**Defect formation energy and gap between filled and empty levels, point defects in crystals that contain tantalum**

Defect formation energy and gap between filled and empty levels were calculated for 16 point defects in crystals that contain tantalum with PBE in CP2K and are collected below.

| crystal | crystal structure | defect | defect formation energy (eV) | gap between filled and empty levels (eV) |
|---|---|---|---|---|
| LiTaO3 | R3c | Ta-on-Li antisite, cell of 40 atoms | 4.1 | 0.19 |
| TaNb2BiO10 | Amm2 | O vacancy (site 3 of 6), cell of 27 atoms | -1.1 | 1.65 |
| LaTaO4 | P2_1/c | O vacancy (site 4 of 4), cell of 23 atoms | 6.4 | 0.62 |
| TaAsO5 | P4/nmm | Ta interstitial, cell of 29 atoms | -1.9 | 0.00 |
| LaScTa2O8 | Cm | O vacancy (site 1 of 8), cell of 23 atoms | 6.0 | 0.77 |
| TaNb3Sb4 | Pmm2 | Ta vacancy, cell of 31 atoms | 0.8 | 0.00 |
| TaCu3S4 | P-43m | S interstitial, cell of 33 atoms | 1.4 | 1.44 |
| Ta2Nb4AsP5 | Cm | Nb-on-Ta antisite (site 2 of 2), cell of 36 atoms | -0.1 | 0.03 |
| TaGaC2 | R3m | Ta vacancy, cell of 27 atoms | 8.1 | 0.00 |
| TaNbP2 | Cm | Ta vacancy (site 1 of 2), cell of 23 atoms | 4.5 | 0.00 |
| Li2TaNbO6 | R3 | Li-on-Ta antisite, cell of 40 atoms | 13.6 | 0.00 |
| Y2TaNbO8 | C2 | O vacancy (site 4 of 4), cell of 23 atoms | 6.1 | 0.86 |
| NaLiTa2O6 | R3 | Li vacancy, cell of 39 atoms | 4.6 | 0.00 |
| TaNbB2O8 | I-4m2 | Ta-on-B antisite (site 2 of 2), cell of 48 atoms | 5.2 | 0.00 |
| TaNbO5 | Amm2 | O vacancy (next to 1 Nb and 1 Ta), +2.4% biaxial strain in the (001) plane, cell of 27 atoms | 5.5 | 0.09 |
| Ta2O5 | Pbam | O vacancy (site 3 of 3), cell of 27 atoms | 6.3 | 1.06 |

Gap between filled and empty levels versus defect formation energy: no discernible pattern.